**Calculated transverse speed of sound and volume per atom for a set of crystals of space group P3m1 that contain carbon**

Calculations with SevenNet at the SevenNet-0 level supply the transverse speed of sound and volume per atom of the 8 crystals of space group P3m1 that contain carbon assembled in the table. Calculations such as these say nothing about whether all of the crystals can be made, and some remain purely hypothetical.

```json
[
  {"crystal": "Zr4Hf2P5C", "transverse speed of sound (km/s)": 3.058, "volume per atom (Å³)": 17.39},
  {"crystal": "Nb2WCN2", "transverse speed of sound (km/s)": 3.429, "volume per atom (Å³)": 11.12},
  {"crystal": "ZrSi5C6", "transverse speed of sound (km/s)": 4.420, "volume per atom (Å³)": 11.38},
  {"crystal": "In2CO", "transverse speed of sound (km/s)": 2.403, "volume per atom (Å³)": 16.93},
  {"crystal": "HfNb2CN2", "transverse speed of sound (km/s)": 3.145, "volume per atom (Å³)": 11.44},
  {"crystal": "NbSi7C8", "transverse speed of sound (km/s)": 5.375, "volume per atom (Å³)": 10.93},
  {"crystal": "ZrWC", "transverse speed of sound (km/s)": 2.483, "volume per atom (Å³)": 14.60},
  {"crystal": "Si7GeC8", "transverse speed of sound (km/s)": 5.817, "volume per atom (Å³)": 10.71}
]
```

- Of the crystals in the table, Zr4Hf2P5C has the largest volume per atom, at 17.39 Å³, while Si7GeC8 has the smallest, at 10.71 Å³.
- The data suggest that the transverse speed of sound is generally lower in crystals whose volume per atom is larger.
- One pair that goes against it is Zr4Hf2P5C and In2CO. Although Zr4Hf2P5C has the larger volume per atom, 17.39 Å³ compared with 16.93 Å³, its transverse speed of sound of 3.058 km/s is higher than the 2.403 km/s of In2CO.